## Computed gap between filled and empty levels and defect formation energy for a set of point defects in crystals that contain aluminium

The table below lists the gap between filled and empty levels and defect formation energy of 11 point defects in crystals that contain aluminium, as calculated with PBEsol in GPAW.

| crystal | crystal structure | defect | gap between filled and empty levels (eV) | defect formation energy (eV) |
|---|---|---|---|---|
| AlGaInSb3 | P3m1 | Sb vacancy (next to 3 Al and 1 Ga), cell of 23 atoms | 0.00 | 3.064 |
| Al2Ga5As7 | R3m | As vacancy (site 2 of 7), cell of 41 atoms | 0.00 | 2.977 |
| Al3SbAs2 | I-4m2 | Al-on-Sb antisite, cell of 30 atoms | 0.00 | 2.569 |
| Al2SbP | R3m | Al-on-Sb antisite, cell of 28 atoms | 0.00 | 2.167 |
| Al5GaSb6 | Pm | Ga-on-Sb antisite (site 3 of 6), cell of 24 atoms | 0.00 | 1.810 |
| Al2PN | P3m1 | P interstitial, −2% biaxial strain in the (0001) plane, cell of 37 atoms | 0.00 | 1.794 |
| AlSb | zinc blende | Sb-on-Al antisite, cell of 32 atoms | 0.31 | 1.419 |
| Al6InP7 | R3m | In-on-Al antisite (site 4 of 6), cell of 42 atoms | 0.97 | 0.745 |
| AlIn2Sb2As | P3m1 | In-on-Al antisite, cell of 24 atoms | 0.00 | 0.189 |
| Al5As3P2 | Imm2 | P-on-As antisite (site 1 of 2), cell of 30 atoms | 1.28 | -0.283 |
| Al6GaSb2As5 | R3m | As-on-Sb antisite (next to 4 Al), cell of 42 atoms | 0.19 | -0.825 |

- Of the crystals listed, the Sb vacancy in AlGaInSb3 has the highest defect formation energy, 3.064 eV, and the As-on-Sb antisite in Al6GaSb2As5 has the lowest defect formation energy, -0.825 eV.
- When the crystals are compared in pairs, the one with the larger gap between filled and empty levels usually has the lower defect formation energy.
- Compare the Sb-on-Al antisite in AlSb and the In-on-Al antisite in AlIn2Sb2As: the gap between filled and empty levels is larger for the Sb-on-Al antisite in AlSb (0.31 eV against 0.00 eV), whereas the defect formation energy of the Sb-on-Al antisite in AlSb is higher (1.419 eV against 0.189 eV). This does not follow the tendency.

The defect energies are for neutral defects, with atoms exchanged with the pure elements.